Computed values of change in volume per atom, distance to the site's neighbours and density of states near the Fermi level: point defects in crystals that contain gallium

For each of 10 point defects in crystals that contain gallium, the table gives change in volume per atom, distance to the site's neighbours and density of states near the Fermi level. The values come from calculations with r2SCAN, carried out in VASP 6.6.1.

```json
[
  {"crystal": "GaBSb2", "crystal structure": "R3m", "defect": "25% Ge", "change in volume (%)": -6.95, "mean distance to neighbours (Å)": 2.35, "DOS within 0.4 eV of the Fermi level (states/eV per atom)": 0.173},
  {"crystal": "YTi2Ga4", "crystal structure": "I4/mmm", "defect": "25% Si", "change in volume (%)": -2.48, "mean distance to neighbours (Å)": 2.75, "DOS within 0.4 eV of the Fermi level (states/eV per atom)": 0.630},
  {"crystal": "GaBAsP", "crystal structure": "R3m", "defect": "S-doped, cell of 28 atoms", "change in volume (%)": -1.73, "mean distance to neighbours (Å)": 2.24, "DOS within 0.4 eV of the Fermi level (states/eV per atom)": 0.188},
  {"crystal": "Ga3Te4", "crystal structure": "Fd-3m", "defect": "16.7% Zn", "change in volume (%)": -1.34, "mean distance to neighbours (Å)": 2.66, "DOS within 0.4 eV of the Fermi level (states/eV per atom)": 0.204},
  {"crystal": "AlGa2Sb2P", "crystal structure": "P3m1", "defect": "Se-doped, cell of 24 atoms", "change in volume (%)": -0.61, "mean distance to neighbours (Å)": 2.60, "DOS within 0.4 eV of the Fermi level (states/eV per atom)": 0.170},
  {"crystal": "Zr10AlGaSn6", "crystal structure": "P-31m", "defect": "5% Hf", "change in volume (%)": -0.22, "mean distance to neighbours (Å)": 3.03, "DOS within 0.4 eV of the Fermi level (states/eV per atom)": 0.588},
  {"crystal": "Nb3Ga2", "crystal structure": "P4/mbm", "defect": "Ta-doped, cell of 30 atoms", "change in volume (%)": -0.09, "mean distance to neighbours (Å)": 2.73, "DOS within 0.4 eV of the Fermi level (states/eV per atom)": 0.387},
  {"crystal": "Nb2GaC", "crystal structure": "P6_3/mmc", "defect": "Hf-doped, cell of 32 atoms", "change in volume (%)": 0.58, "mean distance to neighbours (Å)": 2.23, "DOS within 0.4 eV of the Fermi level (states/eV per atom)": 0.383},
  {"crystal": "Ti2Ga2PtRh", "crystal structure": "P-6m2", "defect": "25% Nb", "change in volume (%)": 0.92, "mean distance to neighbours (Å)": 2.85, "DOS within 0.4 eV of the Fermi level (states/eV per atom)": 0.542},
  {"crystal": "Ti2GaC", "crystal structure": "P6_3/mmc", "defect": "25% Si", "change in volume (%)": 4.74, "mean distance to neighbours (Å)": 2.69, "DOS within 0.4 eV of the Fermi level (states/eV per atom)": 0.512}
]
```

- Se-doped AlGa2Sb2P has the lowest density of states near the Fermi level in the table, at 0.170 states/eV per atom. The highest density of states near the Fermi level, 0.630 states/eV per atom, is found for YTi2Ga4 with 25% Si.
- Where the density of states near the Fermi level is higher, the distance to the site's neighbours is mostly larger as well.
- Against the trend, Hf-doped Nb2GaC, although its density of states near the Fermi level (0.383 states/eV per atom) is higher than that of Se-doped AlGa2Sb2P (0.170 states/eV per atom), has a distance to the site's neighbours of 2.23 Å, which is smaller than the 2.60 Å of Se-doped AlGa2Sb2P.
- The 3 crystals that contain titanium have a mean density of states near the Fermi level of 0.561 states/eV per atom, the remaining ones a mean of 0.299 states/eV per atom.